## Computed density of states near the Fermi level, longitudinal speed of sound and volume per atom for crystals that contain molybdenum

For 12 crystals that contain molybdenum, the density of states near the Fermi level, longitudinal speed of sound and volume per atom have been calculated with r2SCAN, using the unnamed plane-wave code. The results are collected in the table below.

| crystal | structure | DOS within 0.2 eV of the Fermi level (states/eV per atom) | longitudinal speed of sound (km/s) | volume per atom (Å³) |
|---|---|---|---|---|
| Zr2Mo2CN | I-4m2 | 0.760 | 6.0 | 14.41 |
| AgMo3 | Pm-3n | 0.751 | 5.5 | 15.78 |
| TaRuWMo | F-43m | 0.693 | 5.5 | 15.66 |
| NbMo | P2_1/m | 0.614 | 5.8 | 16.68 |
| Al2RhMo | P4/mmm | 0.532 | 6.7 | 14.15 |
| NbMo2 | CdI2 type | 0.508 | 6.2 | 16.31 |
| VMoN2 | Imm2 | 0.477 | 9.4 | 9.30 |
| Ta2MoN3 | P-6m2 | 0.375 | 6.9 | 10.56 |
| RuW2MoC4 | Pmm2 | 0.365 | 7.6 | 10.22 |
| Li5MoAs2N | P4/mmm | 0.348 | 6.0 | 13.51 |
| Zn3Mo | Cu3Au type | 0.215 | 5.6 | 14.00 |
| Al5CuWMo | P4/mmm | 0.094 | 6.8 | 14.47 |

Ta2MoN3 and Al5CuWMo show that a similar longitudinal speed of sound need not imply a similar volume per atom: their longitudinal speeds of sound are 6.9 km/s and 6.8 km/s, their volumes per atom 10.56 Å³ and 14.47 Å³. Where the longitudinal speed of sound is higher, the volume per atom is usually smaller. NbMo2 and Zn3Mo form an exception: the higher longitudinal speed of sound belongs to NbMo2 (6.2 km/s, compared with 5.6 km/s), whereas its volume per atom (16.31 Å³) is larger than that of Zn3Mo (14.00 Å³).